The table lists maximum gap near the Fermi level and maximum atomic spin moment for 7 point defects in crystals that contain oxygen, calculated with DD-r2SCANH in VASP 6.6.1. The structures used here are HSE06 relaxations.

```
crystal   crystal structure                                      defect  max. gap near the Fermi level (eV)  max. spin moment of an atom (μB)
SiO2               P4_12_12                                     12.5% C                               7.282                              0.89
HfSiO4             I4_1/amd                  Ba-doped, cell of 48 atoms                               6.127                              0.27
MgAl2O4                Cmcm                   H-doped, cell of 70 atoms                               5.324                              0.09
Al2O3                  R-3c                  Ag-doped, cell of 70 atoms                               4.866                              0.85
Ga4CdO7                C2/c  Ga vacancy (site 2 of 2), cell of 23 atoms                               4.502                              0.78
Al4CO4               Cmc2_1                                    12.5% Pb                               3.239                              0.30
Sc6TeO12                R-3                  Ti-doped, cell of 38 atoms                               2.637                              0.29
```

In this table the maximum atomic spin moment and the maximum gap near the Fermi level show no clear relation. The largest maximum gap near the Fermi level belongs to SiO2 with 12.5% C (7.282 eV), the smallest to Ti-doped Sc6TeO12 (2.637 eV).